Crystals that contain nickel compared by density, formation energy and mean nearest-neighbour distance

SevenNet 0.13.0 calculations at the SevenNet-l3i5 level gave the density, formation energy and mean nearest-neighbour distance of 13 crystals that contain nickel shown in the table.

| crystal | density (g/cm³) | formation energy (eV/atom) | mean nearest-neighbour distance (Å) |
|---|---|---|---|
| CoNiW2 (Pmmm) | 15.36 | 0.04 | 2.631 |
| Ni3Pt (Cu3Au type) | 12.68 | −0.09 | 2.581 |
| HfVNiPt5Si8 (Pm) | 10.24 | −0.62 | 2.427 |
| Ni3PtGe4 (Pm) | 9.50 | −0.37 | 2.397 |
| YNiRh4 (Cmmm) | 9.31 | −0.33 | 2.627 |
| Ni3PtSiGe3 (Pm) | 9.11 | −0.41 | 2.370 |
| NiMo2B2 (Immm) | 8.67 | −0.52 | 2.091 |
| FeNiB2 (Pmc2_1) | 6.97 | −0.31 | 1.954 |
| Nb4Ni3P8 (P-4m2) | 6.38 | −0.78 | 2.352 |
| TiAlNi2 (Heusler) | 6.26 | −0.65 | 2.549 |
| VNiP (half-Heusler) | 5.96 | −0.38 | 2.334 |
| NiS (R3m) | 5.47 | −0.37 | 2.249 |
| Co2NiSi6 (I4/mmm) | 4.93 | −0.47 | 2.311 |

There is a tendency for the density to be higher in crystals whose mean nearest-neighbour distance is larger. One exception is TiAlNi2. Its mean nearest-neighbour distance is larger than that of Ni3PtSiGe3 (2.549 Å against 2.370 Å), but its density, 6.26 g/cm³, is lower than that of Ni3PtSiGe3, 9.11 g/cm³.